### Results for crystals of two elements: basal-plane Drude plasma energy and basal-plane product of resistivity and mean free path

The table lists the basal-plane Drude plasma energy and basal-plane product of resistivity and mean free path of 8 crystals of two elements, calculated with PBE in VASP 6.6.1. The column of mean atomic mass follows from the chemical formula and was not calculated.

| crystal | structure | basal-plane Drude plasma energy (eV) | mean atomic mass (u) | basal-plane product of resistivity and mean free path (×10⁻¹⁶ Ω m²) |
|---|---|---|---|---|
| CoCu | WC type | 6.741 | 61.2 | 5.708 |
| Al5Cu | P4/mmm | 10.501 | 33.1 | 5.894 |
| FePd | NiAs type | 6.178 | 81.1 | 8.214 |
| SnAs | I4mm | 8.271 | 96.8 | 9.500 |
| AgIr | P4/nmm | 5.237 | 150.0 | 10.290 |
| Ti2Pd | I4/mmm | 4.598 | 67.4 | 10.508 |
| MoP | WC type | 5.088 | 63.5 | 12.777 |
| MoSb | WC type | 4.088 | 108.9 | 15.468 |

On the whole, a larger basal-plane product of resistivity and mean free path goes with a lower basal-plane Drude plasma energy. Al5Cu and CoCu go against this tendency: Al5Cu has the larger basal-plane product of resistivity and mean free path of the two (5.894 ×10⁻¹⁶ Ω m² against 5.708 ×10⁻¹⁶ Ω m²), yet its basal-plane Drude plasma energy, 10.501 eV, is higher than that of CoCu, 6.741 eV. The basal-plane Drude plasma energy ranges from 4.088 eV for MoSb to 10.501 eV for Al5Cu.